Mean nearest-neighbour distance, density and formation energy in a set of crystals that contain silver

In the following table I have gathered the mean nearest-neighbour distance, density and formation energy of 6 crystals that contain silver, which were obtained from PBEsol calculations carried out in VASP 6.6.1. The mean atomic mass in the table is not a result of the calculations, since it follows directly from the chemical formula.

```
crystal      structure  mean atomic mass (u)  mean nearest-neighbour distance (Å)  density (g/cm³)  formation energy (eV/atom)
Co2Cu3AgSb2        R3m                    82                                 2.48            9.107                        0.20
In5Ag2Au3           Pm                   138                                 2.80           10.934                       −0.11
YAg3Si2         P6/mmm                    78                                 2.70            7.154                       −0.15
TiGaAgRu         I-4m2                    82                                 2.66            9.198                       −0.24
InAgAu2Sn4        P2/m                   136                                 2.80            9.487                       −0.09
AgAu2        CdI2 type                   167                                 2.86           16.494                       −0.04
```

Of all the crystals in the table, AgAu2 has the largest mean nearest-neighbour distance at 2.86 Å, while Co2Cu3AgSb2 has the smallest mean nearest-neighbour distance at 2.48 Å. Crystals with a higher density tend to have a larger mean nearest-neighbour distance as well, although this is a general tendency and not a strict rule. Not all crystals fit this pattern, as the case of Co2Cu3AgSb2 and YAg3Si2 shows: the density of Co2Cu3AgSb2 is higher (9.107 g/cm³ against 7.154 g/cm³), while its mean nearest-neighbour distance is smaller (2.48 Å against 2.70 Å). This type of calculation does not reveal whether each of these crystals can be made, and some of them have only been proposed on paper.